### Mean nearest-neighbour distance and band gap across a set of crystals that contain oxygen

For 11 crystals that contain oxygen we list here the mean nearest-neighbour distance and band gap, which were obtained from calculations with PBEsol, carried out in Quantum ESPRESSO.

```
crystal	structure	mean nearest-neighbour distance (Å)	band gap (eV)
Li4TiO4	Cmcm	1.8770	4.708
CaZnSi2O6	C2/c	1.7354	4.168
BaZnO2	R-3m	1.9806	2.424
MgCrO4	I4_1/amd	1.7176	2.026
Sr3Fe2CuO6	P4/mmm	2.0926	0.000
Li4Fe3CoO8	R-3m	1.9974	0.000
Nb4P2O	P-6m2	2.2565	0.000
Mg3Mn4O7	Immm	2.1208	0.000
PbO2	Pbcn	2.1412	0.000
Li4NiRu3O8	R-3m	2.0584	0.000
Mg2Cd3Co3O8	Pm	1.9847	0.000
```

The band gap broadly moves against the mean nearest-neighbour distance, so that crystals whose mean nearest-neighbour distance is larger tend to have a band gap that is smaller. A departure from this tendency is seen for Li4TiO4 and MgCrO4. Of the two, Li4TiO4 has the larger mean nearest-neighbour distance, 1.8770 Å compared with 1.7176 Å, whereas its band gap, 4.708 eV, is larger than the 2.026 eV of MgCrO4. The largest mean nearest-neighbour distance in the table belongs to Nb4P2O and the smallest to MgCrO4, the two values being 2.2565 Å and 1.7176 Å.

Band gaps calculated with PBEsol are usually smaller than measured ones.